This table covers 8 point defects in crystals that contain antimony. Listed are density of states near the Fermi level and distance to the site's neighbours, calculated at the r2SCAN+rVV10 level with the unnamed plane-wave code.

\begin{tabular}{lrrrr}
\hline
crystal & crystal structure & defect & DOS within 0.4 eV of the Fermi level (states/eV per atom) & mean distance to neighbours (Å) \\
\hline
ScGeSbTe4 & R3m & Mg-doped, cell of 28 atoms & 0.1 & 2.9968 \\
Ge3Sb2Se6 & R3m & Sn-doped, cell of 33 atoms & 0.1 & 2.9247 \\
Ge2SnSb2Te6 & R3m & Cu-doped, cell of 33 atoms & 0.2 & 2.5463 \\
Ge2Sb2Te5 & P-3m1 & Lu-doped, cell of 36 atoms & 0.2 & 3.0148 \\
InGe2SbTe5 & P3m1 & I-doped, cell of 36 atoms & 0.3 & 3.2844 \\
Sb & R-3m & Ni-doped, cell of 32 atoms & 0.3 & 2.7319 \\
ScGaInSb3 & I4mm & Hg-doped, cell of 30 atoms & 0.4 & 2.9941 \\
Ti2SbP & P6\_3/mmc & 12.5\% Cd & 0.5 & 2.9031 \\
\hline
\end{tabular}

A similar distance to the site's neighbours does not mean a similar density of states near the Fermi level: Lu-doped Ge2Sb2Te5 and Hg-doped ScGaInSb3 have 3.0148 Å and 2.9941 Å, but 0.2 states/eV per atom and 0.4 states/eV per atom. Across these crystals, distance to the site's neighbours and density of states near the Fermi level vary without a clear connection.